Maximum zone-centre phonon frequency without LO shift and bulk modulus for crystals of space group P4/mmm

The table holds calculated maximum zone-centre phonon frequency without LO shift and bulk modulus. It covers 17 crystals of space group P4/mmm. The method is PET-OMat-S, and the program is UPET.

| crystal | max. phonon at Γ, no LO shift (cm⁻¹) | bulk modulus (GPa) |
|---|---|---|
| W3MoO12 | 988.1 | 213 |
| La3ScAl2O9 | 747.5 | 177 |
| Sr2TiMnO6 | 656.6 | 146 |
| ZrTi3Nb2N6 | 604.1 | 263 |
| NbAlC2 | 602.9 | 242 |
| Lu6AlGaC2 | 538.6 | 86 |
| SrFe2PbO6 | 506.5 | 128 |
| Al4Co2NiIr | 420.1 | 180 |
| FeNi6Sb | 272.8 | 177 |
| MnFeNi5Pd | 270.8 | 134 |
| Co5NiRu2 | 252.3 | 177 |
| Cu7Ir | 240.0 | 161 |
| CoCu2Ag | 239.2 | 132 |
| MgZn2Ni | 230.6 | 83 |
| MnGa2Ru | 218.5 | 116 |
| Cu2AuSn | 169.3 | 104 |
| CsHg4As3 | 129.1 | 22 |

The maximum zone-centre phonon frequency without LO shift ranges from 129.1 cm⁻¹ for CsHg4As3 to 988.1 cm⁻¹ for W3MoO12. The bulk moduli mostly follow the maximum zone-centre phonon frequencies without LO shift. A crystal with a higher maximum zone-centre phonon frequency without LO shift usually has a higher bulk modulus. Lu6AlGaC2 and Cu7Ir are one exception to this. The maximum zone-centre phonon frequency without LO shift of Lu6AlGaC2 is higher (538.6 cm⁻¹ against 240.0 cm⁻¹). Its bulk modulus is lower (86 GPa against 161 GPa). The 4 crystals that contain oxygen have a mean maximum zone-centre phonon frequency without LO shift of 724.7 cm⁻¹. The others have a mean of 322.2 cm⁻¹.